The following table contains the calculated density of states near the Fermi level, band gap and mean nearest-neighbour distance for 8 crystals that contain silicon. All values were obtained with PBE+D3(BJ) in CP2K.

```
crystal    structure  DOS within 0.2 eV of the Fermi level (states/eV per atom)  band gap (eV)  mean nearest-neighbour distance (Å)
SiGeC           Imm2                                                       0.04            0.0                                 2.05
SnGeSiC         P3m1                                                       0.05            0.0                                 2.10
Si4GeC3        P-4m2                                                       0.17            0.0                                 1.95
SrSi            Cmcm                                                       0.35            0.0                                 2.84
CaSi            Cmcm                                                       0.43            0.0                                 2.73
CaSi2         P6/mmm                                                       0.52            0.0                                 2.59
CaSi       rock salt                                                       1.89            0.0                                 2.99
CaSi     zinc blende                                                       3.22            0.0                                 2.91
```

The largest mean nearest-neighbour distance in the set belonged to CaSi (rock salt), at 2.99 Å, while Si4GeC3 had the smallest mean nearest-neighbour distance, at 1.95 Å. In most cases, a larger mean nearest-neighbour distance was accompanied by a higher density of states near the Fermi level. The trend was broken by SrSi and CaSi2: although the mean nearest-neighbour distance was larger for SrSi (2.84 Å) than for CaSi2 (2.59 Å), the density of states near the Fermi level of SrSi was lower, at 0.35 states/eV per atom against 0.52 states/eV per atom.